## A table of Young's modulus and band gap for crystals of four elements

I ran LDA calculations in CP2K for 7 crystals of four elements, and the table below gives the Young's modulus and band gap that came out of them.

```
crystal,structure,Young's modulus (GPa),band gap (eV)
ZrSnSe2S2,P2/m,53,0.00
In2GeTe3S,R3m,57,0.00
AlGa2SbP2,P3m1,105,0.00
Cu2HgSiTe4,Aem2,63,0.15
Ga2InAs2P,I-4m2,102,0.32
Al2Ga2SbAs3,Cmm2,102,0.48
Ga4TeSe2S,R3m,50,0.55
```

Sorting the table by band gap does not bring the Young's modulus into any recognisable order. Averaged over the 4 crystals that contain gallium, the band gap is 0.34 eV, compared with 0.05 eV for the rest.